## Lattice parameter a and lattice parameter b of crystals of space group Amm2 that contain hydrogen

Here you find 6 crystals of space group Amm2 that contain hydrogen, each with its lattice parameter a and lattice parameter b. These numbers come from LDA calculations run in the unnamed code.

```
crystal   a (Å)  b (Å)
YTi2CoH6  4.264   3.56
YFe2CoH6  4.292   3.36
ScV2CoH6  4.346   3.12
YV2CoH6   4.408   3.31
ErV2CoH6  4.435   3.27
V2InCoH6  4.466   3.17
```

On the whole, a larger lattice parameter a tends to come with a smaller lattice parameter b. This does not hold for ErV2CoH6 and ScV2CoH6. The lattice parameter a of ErV2CoH6 is larger (4.435 Å against 4.346 Å), but its lattice parameter b of 3.27 Å is larger than the 3.12 Å of ScV2CoH6. Averaged over the 3 crystals that contain yttrium, the lattice parameter b is 3.41 Å. For the remaining crystals the mean is 3.19 Å. The largest lattice parameter b in the table belongs to YTi2CoH6, with 3.56 Å, and the smallest to ScV2CoH6, with 3.12 Å.